Crystals that contain silver, calculated mean nearest-neighbour distance, Fermi velocity and formation energy

Table lists 7 crystals that contain silver with mean nearest-neighbour distance, Fermi velocity and formation energy, calculated with TPSS in VASP.

```json
[
  {"crystal": "AgMo (Cmmm)", "mean nearest-neighbour distance (Å)": 2.6602, "mean Fermi velocity (×10⁵ m/s)": 5.5, "formation energy (eV/atom)": 0.500},
  {"crystal": "AgPt (CsCl type)", "mean nearest-neighbour distance (Å)": 2.7581, "mean Fermi velocity (×10⁵ m/s)": 3.7, "formation energy (eV/atom)": 0.170},
  {"crystal": "Al3Ag (Cu3Au type)", "mean nearest-neighbour distance (Å)": 2.8606, "mean Fermi velocity (×10⁵ m/s)": 12.9, "formation energy (eV/atom)": 0.043},
  {"crystal": "AgSn (CsCl type)", "mean nearest-neighbour distance (Å)": 3.0478, "mean Fermi velocity (×10⁵ m/s)": 12.1, "formation energy (eV/atom)": 0.043},
  {"crystal": "AlAg (CsCl type)", "mean nearest-neighbour distance (Å)": 2.7790, "mean Fermi velocity (×10⁵ m/s)": 8.1, "formation energy (eV/atom)": 0.032},
  {"crystal": "AgPt3 (Cu3Au type)", "mean nearest-neighbour distance (Å)": 2.8056, "mean Fermi velocity (×10⁵ m/s)": 4.0, "formation energy (eV/atom)": 0.018},
  {"crystal": "AgPt (R-3m)", "mean nearest-neighbour distance (Å)": 2.7989, "mean Fermi velocity (×10⁵ m/s)": 8.4, "formation energy (eV/atom)": -0.057}
]
```

The largest mean nearest-neighbour distance belongs to AgSn (3.0478 Å) and the smallest to AgMo (2.6602 Å). In most rows a larger mean nearest-neighbour distance goes with a higher Fermi velocity. AgPt3 and AlAg go against the trend. Mean nearest-neighbour distance: 2.8056 Å and 2.7790 Å. Fermi velocity: 4.0 ×10⁵ m/s and 8.1 ×10⁵ m/s, so the Fermi velocity of AgPt3 is lower. Mean nearest-neighbour distance is almost the same for AgPt3 and AgPt (R-3m), 2.8056 Å and 2.7989 Å. Fermi velocity differs clearly: 4.0 ×10⁵ m/s and 8.4 ×10⁵ m/s.